The following values of the maximum atomic spin moment, distance to the site's neighbours and change in volume per atom refer to 9 point defects in crystals that contain silicon and were obtained from PBE calculations performed with VASP 6.6.1.

| crystal | crystal structure | defect | max. spin moment of an atom (μB) | mean distance to neighbours (Å) | change in volume (%) |
|---|---|---|---|---|---|
| Mn3Co3Si2 | R-3m | 16.7% Cu | 2.864 | 2.46 | 1.85 |
| FeCo2Si | Heusler | 12.5% Ge | 2.796 | 2.47 | 0.83 |
| CoSi2 | fluorite | Mn-doped, cell of 24 atoms | 1.299 | 2.35 | 1.04 |
| VNiSi | half-Heusler | Nb-doped, cell of 24 atoms | 1.134 | 2.40 | 1.62 |
| CoSi | CsCl type | Pt-doped, cell of 32 atoms | 0.607 | 2.53 | 2.66 |
| SnSiO4 | Cmmm | 12.5% N, +3% biaxial strain in the (010) plane | 0.592 | 2.08 | 0.74 |
| TiSiO4 | C2 | 4.17% N, +0.5% biaxial strain in the (110) plane | 0.528 | 1.80 | 0.23 |
| MgSiO3 | C2/m | Li-doped, cell of 30 atoms | 0.149 | 2.15 | 0.31 |
| Si | I-43m | Ga-doped, cell of 46 atoms | 0.088 | 2.44 | 0.45 |

Of all entries, the maximum atomic spin moment is largest for Mn3Co3Si2 with 16.7% Cu and smallest for Ga-doped Si, the values being 2.864 μB and 0.088 μB respectively. Crystals with a larger maximum atomic spin moment tend, on the whole, to have a larger change in volume per atom as well.

One departure from this pattern concerns FeCo2Si with 12.5% Ge and Pt-doped CoSi. The maximum atomic spin moment of FeCo2Si with 12.5% Ge is larger (2.796 μB against 0.607 μB), while its change in volume per atom is smaller (0.83 % against 2.66 %). A mean maximum atomic spin moment of 1.891 μB is found for the 4 entries that contain cobalt, compared with 0.498 μB for the rest of the table.